### Crystals of space group R3m that contain phosphorus: calculated lattice parameter a and minimum direct gap

For each of the 10 crystals of space group R3m that contain phosphorus below, the lattice parameter a and minimum direct gap were calculated with LAK, using VASP 6.6.1.

```
crystal,a (Å),minimum direct gap (eV)
B2SbP,3.50,1.8
GaBP2,3.56,1.7
InBP2,3.72,0.6
GaAlP2,3.89,1.7
Al3Ga2As2P3,3.96,2.0
Ga2AsP,3.99,1.6
HfZnP2,4.10,2.0
NaPCO,4.10,3.4
In2AsP,4.31,0.6
In4As3P,4.35,0.4
```

In terms of lattice parameter a, In4As3P comes top with 4.35 Å and B2SbP bottom with 3.50 Å. No clear trend links the minimum direct gap to the lattice parameter a among these crystals. Crystals that contain boron, of which there are 3, have a mean lattice parameter a of 3.59 Å. The rest average 4.10 Å.